The mean nearest-neighbour distance and band gap given here for 9 crystals that contain indium come from HSE06 calculations in the unnamed plane-wave code.

```
crystal           structure  mean nearest-neighbour distance (Å)  band gap (eV)
Y3InO6                   R3                               2.1893            5.3
La3InO                Pm-3m                               2.7487            0.0
AlIn3P4                P3m1                               2.4801            1.9
LiInSn         half-Heusler                               2.8081            0.0
InAgS2                 R-3m                               2.6790            1.0
AlIn5As3P3             P3m1                               2.5436            1.1
In2CuAgTe2Se2            C2                               2.5790            0.8
InSb2BrO4            P4/mmm                               2.3170            1.8
AlIn3As4               P3m1                               2.5707            0.8
```

- Mean band gap: 2.4 eV for the 3 crystals that contain oxygen, 0.9 eV for the rest.
- Where the band gap is larger, the mean nearest-neighbour distance is mostly smaller.
- InAgS2 is an exception: its band gap is larger than that of AlIn3As4 (1.0 eV against 0.8 eV), yet its mean nearest-neighbour distance is larger (2.6790 Å against 2.5707 Å).